Crystals that contain bismuth: mean nearest-neighbour distance, maximum zone-centre phonon frequency without LO shift and density

I calculated the mean nearest-neighbour distance, maximum zone-centre phonon frequency without LO shift and density of 9 crystals that contain bismuth with LDA, using SIESTA, and the values are collected in the table below.

```
crystal          structure  mean nearest-neighbour distance (Å)  max. phonon at Γ, no LO shift (cm⁻¹)  density (g/cm³)
LiBiO3                R-3c                                 1.93                                   612              7.3
TiBiO3    cubic perovskite                                 2.11                                   564              8.5
CuBiPI                 R3m                                 2.70                                   290              7.5
AgBiPI                 R3m                                 2.78                                   253              7.8
AuBiPI                 R3m                                 2.78                                   234              8.8
BiSbS2I2            Pmn2_1                                 2.79                                   302              6.4
InAu4Bi                 R3                                 2.85                                   216             15.5
Na3Bi             P6_3/mmc                                 3.11                                   193              4.0
CaPb2Bi2             P-3m1                                 3.22                                   123              8.5
```

The spread in maximum zone-centre phonon frequency without LO shift is set by LiBiO3, at 612 cm⁻¹, and CaPb2Bi2, at 123 cm⁻¹. As far as I can see, maximum zone-centre phonon frequency without LO shift tends to drop as mean nearest-neighbour distance rises in this set. I'd point out BiSbS2I2 and AgBiPI as a counterexample. BiSbS2I2 has a mean nearest-neighbour distance of 2.79 Å and AgBiPI one of 2.78 Å, while their maximum zone-centre phonon frequencies without LO shift are 302 cm⁻¹ and 253 cm⁻¹, so the maximum zone-centre phonon frequency without LO shift of BiSbS2I2 is higher. For the series CuBiPI 290 cm⁻¹, AgBiPI 253 cm⁻¹, AuBiPI 234 cm⁻¹, the maximum zone-centre phonon frequency without LO shift decreases at each step down the group.